**Calculated defect formation energy and maximum shift of a host atom for point defects in crystals that contain titanium**

We calculated the defect formation energy and maximum shift of a host atom of 13 point defects in crystals that contain titanium with SevenNet-l3i5. The calculations were run in SevenNet 0.13.0, and the results are collected in the table below.

| crystal | crystal structure | defect | defect formation energy (eV) | max. shift of a host atom (Å) |
|---|---|---|---|---|
| Ti3Be2Ga | P-3m1 | Ga-on-Be antisite, cell of 36 atoms | -0.45 | 0.57 |
| Hf2Ti2C3N | R-3m | C interstitial, cell of 33 atoms | 3.50 | 0.38 |
| Ti4PdPt3Ge4 | P-43m | Pd-on-Ge antisite, cell of 24 atoms | 0.96 | 0.14 |
| ZrTi3Si8 | C222 | Si vacancy (site 1 of 3), cell of 23 atoms | 1.62 | 0.15 |
| HfTiO4 | P2_1/m | Hf-on-Ti antisite, cell of 24 atoms | -1.04 | 0.45 |
| Hf2TiNb3N6 | P3m1 | N vacancy (site 3 of 6), cell of 47 atoms | 2.10 | 0.07 |
| ZrTi2Pb3O9 | Pmm2 | Zr-on-Pb antisite (site 2 of 2), cell of 30 atoms | -2.83 | 0.70 |
| MgTiO3 | C2/m | O vacancy (4-fold site), cell of 29 atoms | 5.49 | 0.18 |
| Ti5Si3 | P6_3/mcm | Si vacancy, cell of 31 atoms | 3.64 | 0.06 |
| TiO2 | I4_1/amd | O vacancy, cell of 29 atoms | 4.53 | 0.31 |
| HfTiPb2O6 | P4mm | Hf vacancy, cell of 39 atoms | 13.14 | 1.66 |
| Ti2NbCN2 | Amm2 | Ti vacancy (site 1 of 4), cell of 23 atoms | 4.12 | 0.10 |
| TiTaSi4 | F222 | Ti vacancy, cell of 47 atoms | 3.34 | 0.11 |

The maximum shift of a host atom ranges from 0.06 Å for the Si vacancy in Ti5Si3 to 1.66 Å for the Hf vacancy in HfTiPb2O6. For these crystals the defect formation energy and the maximum shift of a host atom appear unrelated, at least in any way that is clear from the table. Only neutral defects are included. Their energies are given for exchange of atoms with the pure elements.